Calculated substitution energy, density of states near the Fermi level and distance to the site's neighbours for point defects in crystals that contain niobium

The substitution energy, density of states near the Fermi level and distance to the site's neighbours given here for 10 point defects in crystals that contain niobium were obtained by calculation, using PBE as implemented in VASP.

\begin{tabular}{lrrrrr}
\hline
crystal & crystal structure & defect & substitution energy (eV) & DOS within 0.4 eV of the Fermi level (states/eV per atom) & mean distance to neighbours (Å) \\
\hline
NbSi3C4 & P3m1 & B-doped, cell of 32 atoms & 1.1 & 0.23 & 1.993 \\
ScNbB4 & Pmmm & S-doped, cell of 24 atoms & 3.8 & 0.27 & 1.984 \\
Ta3NbC4 & Cmmm & Cl-doped, cell of 32 atoms & 3.1 & 0.36 & 2.525 \\
TiNbCN & R3m & Mo-doped, cell of 28 atoms & 2.4 & 0.36 & 2.197 \\
TaNbC2 & P-3m1 & Hf-doped, cell of 32 atoms & -0.5 & 0.38 & 2.221 \\
Nb4N3 & I4/mmm & O-doped, cell of 35 atoms & -1.1 & 0.40 & 2.269 \\
Ti3NbAl2C2 & P3m1 & Cl-doped, cell of 32 atoms & 1.6 & 0.42 & 2.295 \\
TaNb2CN2 & P3m1 & B-doped, cell of 24 atoms & 1.3 & 0.45 & 2.259 \\
Ta5NbN3 & Cm & S-doped, cell of 27 atoms & 3.4 & 0.46 & 2.323 \\
Ta7Nb & Im-3m & Sc-doped, cell of 32 atoms & 0.8 & 1.34 & 2.933 \\
\hline
\end{tabular}

Looking at the distance to the site's neighbours and the density of states near the Fermi level side by side, the two tend to rise together. Compare Cl-doped Ta3NbC4 with B-doped TaNb2CN2. Although Cl-doped Ta3NbC4 has the larger distance to the site's neighbours (2.525 Å, against 2.259 Å for B-doped TaNb2CN2), its density of states near the Fermi level of 0.36 states/eV per atom is lower than the 0.45 states/eV per atom of B-doped TaNb2CN2.

Averaged over the 5 crystals that contain tantalum, the distance to the site's neighbours is 2.452 Å. For the remaining crystals the mean is 2.148 Å. Of all crystals in the table, Sc-doped Ta7Nb has the largest distance to the site's neighbours (2.933 Å) and S-doped ScNbB4 the smallest (1.984 Å).

Defect energies are given for neutral defects, with atoms exchanged with the pure elements.